# Point defects in crystals that contain copper and their defect formation energy and density of states near the Fermi level

This page gathers defect formation energy and density of states near the Fermi level for 10 point defects in crystals that contain copper. None of these numbers are measured. They come from PBE calculations run in Quantum ESPRESSO 7.5.

| crystal | crystal structure | defect | defect formation energy (eV) | DOS within 0.4 eV of the Fermi level (states/eV per atom) |
|---|---|---|---|---|
| CuPt3 | Cu3Au type | Cu-on-Pt antisite, cell of 32 atoms | 0.6 | 0.893 |
| Al6Cu | C2/m | Al vacancy (next to 11 Al and 1 Cu), cell of 27 atoms | 0.6 | 0.393 |
| TiCu4As2P2 | P4/mmm | As-on-Ti antisite, cell of 36 atoms | 3.6 | 0.540 |
| Al3CuPt | P3m1 | Pt interstitial, cell of 31 atoms | −1.4 | 0.224 |
| Ni3Cu2AgSn2 | Cmmm | Sn-on-Cu antisite (next to 8 Ni and 4 Sn), cell of 32 atoms | 1.0 | 0.495 |
| SrCu2Sb2 | P4/nmm | Cu vacancy (5-fold site), cell of 29 atoms | 0.2 | 0.332 |
| AlCu | R-3m | Al vacancy, cell of 31 atoms | 1.1 | 0.354 |
| Cu4SbAs | P4mm | Cu-on-As antisite, cell of 24 atoms | 0.6 | 0.329 |
| TiNiCu | I4mm | Ti-on-Cu antisite, cell of 27 atoms | 1.5 | 0.764 |
| Mg2CuAgSb2 | R3m | Ag vacancy, cell of 23 atoms | 0.1 | 0.187 |

On the whole, a higher density of states near the Fermi level goes with a higher defect formation energy in this table. Expect some exceptions. An example that breaks the pattern: the Cu-on-Pt antisite in CuPt3 (density of states near the Fermi level 0.893 states/eV per atom, defect formation energy 0.6 eV) and the Al vacancy in AlCu (density of states near the Fermi level 0.354 states/eV per atom, defect formation energy 1.1 eV). Although the density of states near the Fermi level of the Cu-on-Pt antisite in CuPt3 is higher, its defect formation energy is lower. Among these crystals, the As-on-Ti antisite in TiCu4As2P2 has the highest defect formation energy (3.6 eV) and the Pt interstitial in Al3CuPt the lowest (−1.4 eV). All defects here are neutral. Their energies refer to atoms exchanged with the pure elements.